For 9 crystals that contain oxygen I have computed the formation energy and mean nearest-neighbour distance with MACE-MPA-0+D3(BJ), using MACE 0.3.16. The results are collected in the table below. The mean atomic mass in the table is not a result of the calculations. It follows directly from the chemical formula.

```
crystal,structure,formation energy (eV/atom),mean atomic mass (u),mean nearest-neighbour distance (Å)
NaCu7O4,P2/m,-0.534,44.32,1.866
GeO2,Ima2,-1.777,34.88,1.757
SnO2,rutile,-1.937,50.24,2.074
MgZn2O3,Imm2,-1.995,33.84,1.976
K2NaTaNb2O9,Pm,-2.713,40.80,2.082
BaSrZrSnO6,Pmm2,-2.959,53.09,2.223
CaZr2PbO6,Amm2,-3.029,52.57,2.125
LaYAl2O6,P-3m1,-3.365,37.78,1.950
BaSrZrTiO6,I-4,-3.398,46.00,2.147
```

- The formation energy ranges from −3.398 eV/atom for BaSrZrTiO6 to −0.534 eV/atom for NaCu7O4.
- There is a tendency, though not a strict one, for the formation energy to decrease as the mean nearest-neighbour distance increases.
- I note an exception in K2NaTaNb2O9 and LaYAl2O6. Although K2NaTaNb2O9 has a larger mean nearest-neighbour distance (2.082 Å) than LaYAl2O6 (1.950 Å), its formation energy of −2.713 eV/atom is higher than the −3.365 eV/atom found for LaYAl2O6.